Calculated outward shift of the neighbours and maximum shift of a host atom of point defects in crystals that contain sulfur

For 9 point defects in crystals that contain sulfur, the outward shift of the neighbours and maximum shift of a host atom were calculated with PET-OMat-S, using UPET 0.3.1, and are collected in the table that follows.

| crystal | crystal structure | defect | mean outward shift of neighbours (Å) | max. shift of a host atom (Å) |
|---|---|---|---|---|
| CuPtAsS2 | Cmc2_1 | S vacancy (next to 2 Cu and 2 Pt), cell of 29 atoms | 0.30 | 0.629 |
| ZnIn2S4 | – | In vacancy (4-fold site), sheet, cell of 27 atoms | −0.17 | 0.483 |
| Sn2PbSe2S | P-3m1 | Sn vacancy, cell of 23 atoms | 0.19 | 0.323 |
| ZnCd2Se2S | Imm2 | Zn vacancy, cell of 29 atoms | 0.00 | 0.194 |
| Zn2CdHgS4 | R3m | Hg vacancy, cell of 31 atoms | −0.16 | 0.183 |
| Pb4TeSe2S | C2/m | S vacancy, cell of 31 atoms | 0.06 | 0.168 |
| Zn3Cd4SeS6 | R3m | Cd vacancy (site 1 of 4), cell of 41 atoms | −0.16 | 0.166 |
| MgZnCdS3 | P3m1 | Mg-on-Zn antisite, cell of 24 atoms | 0.07 | 0.070 |
| Pb4Se3S | Pmmm | S vacancy, cell of 31 atoms | 0.00 | 0.030 |

No clear tendency links the outward shift of the neighbours with the maximum shift of a host atom in this set of crystals. For the 5 crystals that contain zinc, the mean outward shift of the neighbours amounts to −0.08 Å, compared with 0.14 Å for the remainder of the table.